Computed volume per atom and density of states near the Fermi level for a set of crystals that contain zirconium

We start with 10 crystals that contain zirconium. Their volume per atom and density of states near the Fermi level were calculated with vdW-DF-cx in SIESTA, and the table shows the results. Unlike the other columns, the mean atomic mass needs no calculation of this kind, since it is fixed by the formula.

| crystal | volume per atom (Å³) | mean atomic mass (u) | DOS within 0.2 eV of the Fermi level (states/eV per atom) |
|---|---|---|---|
| ZrPdPb2 (P4/nmm) | 22.374 | 153 | 0.479 |
| ZrZnNi4 (F-43m) | 12.502 | 65 | 0.619 |
| ZrTi2VC4 (Pmmm) | 10.446 | 36 | 0.311 |
| ZrOs (CsCl type) | 17.253 | 141 | 0.207 |
| Zr2Mo3Sn2C3 (P3m1) | 17.951 | 74 | 0.657 |
| ZrHfN (Cmmm) | 15.575 | 95 | 0.469 |
| ZrTe (NiAs type) | 23.870 | 109 | 0.387 |
| ZrV (Cmmm) | 17.526 | 71 | 1.762 |
| ZrAuPb2 (P4/nmm) | 23.227 | 176 | 0.595 |
| Zr3HfSi4 (Pm) | 17.384 | 71 | 0.254 |

In this table the volume per atom and the density of states near the Fermi level show no clear relation to each other.